The following table holds calculated mean nearest-neighbour distance and median optical transition energy for 8 crystals that contain boron. GPAW was used with PBEsol for all of them.

```json
[
  {"crystal": "CuBSe2", "structure": "I-42d", "mean nearest-neighbour distance (Å)": 2.15, "median optical transition energy (eV)": 4.46},
  {"crystal": "CuBS2", "structure": "I-42d", "mean nearest-neighbour distance (Å)": 2.02, "median optical transition energy (eV)": 5.16},
  {"crystal": "Al3B3SbP2N3", "structure": "P31m", "mean nearest-neighbour distance (Å)": 1.79, "median optical transition energy (eV)": 5.17},
  {"crystal": "BAs", "structure": "zinc blende", "mean nearest-neighbour distance (Å)": 2.07, "median optical transition energy (eV)": 5.53},
  {"crystal": "Mg3BN3", "structure": "P4/mmm", "mean nearest-neighbour distance (Å)": 1.76, "median optical transition energy (eV)": 6.35},
  {"crystal": "B2AsP", "structure": "P-4m2", "mean nearest-neighbour distance (Å)": 2.00, "median optical transition energy (eV)": 5.69},
  {"crystal": "BP", "structure": "zinc blende", "mean nearest-neighbour distance (Å)": 1.96, "median optical transition energy (eV)": 5.89},
  {"crystal": "CuBSeS", "structure": "I2_12_12_1", "mean nearest-neighbour distance (Å)": 2.06, "median optical transition energy (eV)": 4.76}
]
```

The highest median optical transition energy in the table belongs to Mg3BN3, at 6.35 eV. The lowest belongs to CuBSe2, at 4.46 eV. Compare the median optical transition energy with the mean nearest-neighbour distance. Where the median optical transition energy is higher, the mean nearest-neighbour distance tends to be smaller. Not every pair follows the trend. For BAs, the median optical transition energy is 5.53 eV and the mean nearest-neighbour distance is 2.07 Å. For CuBS2, they are 5.16 eV and 2.02 Å. So BAs has the higher median optical transition energy but the larger mean nearest-neighbour distance. Compare B2AsP with Al3B3SbP2N3. The median optical transition energy is 5.69 eV for B2AsP and 5.17 eV for Al3B3SbP2N3. B2AsP thus has the higher median optical transition energy. Its mean nearest-neighbour distance is nevertheless larger, with 2.00 Å versus 1.79 Å. This is another exception. Group the crystals by whether they contain copper. There are 3 that do, with a mean median optical transition energy of 4.79 eV. The others have a mean median optical transition energy of 5.73 eV.